### Computed band gaps for crystals of three elements

Using revPBE in FLEUR MaX-R8.1, we calculated the band gaps of 9 crystals of three elements, and the results are listed below. The structures used here had been relaxed beforehand with a different method, r2SCAN. The column for mean atomic mass is taken from the formula of each crystal, not from the calculations.

| crystal | mean atomic mass (u) | band gap (eV) |
|---|---|---|
| AlB2N3 (Cmc2_1) | 15 | 4.4 |
| GaAlAs2 (R-3m) | 62 | 0.0 |
| SiGe3Sn2 (Cm) | 81 | 0.0 |
| CuBiF4 (R-3m) | 58 | 0.9 |
| Si2GeSn (P-4m2) | 62 | 0.2 |
| TaPdGe (P4/nmm) | 120 | 0.0 |
| TaInS2 (P-6m2) | 90 | 0.0 |
| Sr2ZrO4 (I4/mmm) | 47 | 3.3 |
| HfSi2C3 (P3m1) | 45 | 0.6 |

- There is a general tendency for the mean atomic mass to be lower in crystals whose band gap is larger.
- Exceptions exist. For CuBiF4, the band gap is 0.9 eV and the mean atomic mass 58 u, for HfSi2C3 they are 0.6 eV and 45 u, so the band gap of CuBiF4 is larger while its mean atomic mass is higher.
- A mean band gap of 0.1 eV applies to the 3 crystals that contain germanium, against 1.5 eV for all other entries.